This page collects calculated formation energy and density for 11 crystals of space group P-62m. The calculations used LDA in GPAW.

| crystal | formation energy (eV/atom) | density (g/cm³) |
|---|---|---|
| YAlNi | −0.64 | 5.67 |
| CaCdGe | −0.57 | 5.84 |
| MnPdSi | −0.35 | 7.96 |
| TiO | −2.98 | 5.39 |
| BaNaP | −0.83 | 3.96 |
| Mn3Pd3SiGe2 | −0.25 | 8.88 |
| CaCdSb | −0.58 | 5.97 |
| K5SeCl3 | −1.55 | 1.76 |
| ScAgGe | −0.67 | 7.23 |
| LiGaNi | −0.29 | 6.28 |
| Ti6Si2Ge | −0.71 | 5.09 |

On the whole, the formation energy is higher in crystals whose density is higher. An example against the trend: ScAgGe has a density of 7.23 g/cm³, CaCdGe one of 5.84 g/cm³. The formation energy of ScAgGe is −0.67 eV/atom, which is lower than −0.57 eV/atom for CaCdGe. Averaged over the 3 crystals that contain silicon, the density is 7.31 g/cm³. For the rest it is 5.26 g/cm³. Mn3Pd3SiGe2 has the highest density here (8.88 g/cm³). K5SeCl3 has the lowest (1.76 g/cm³).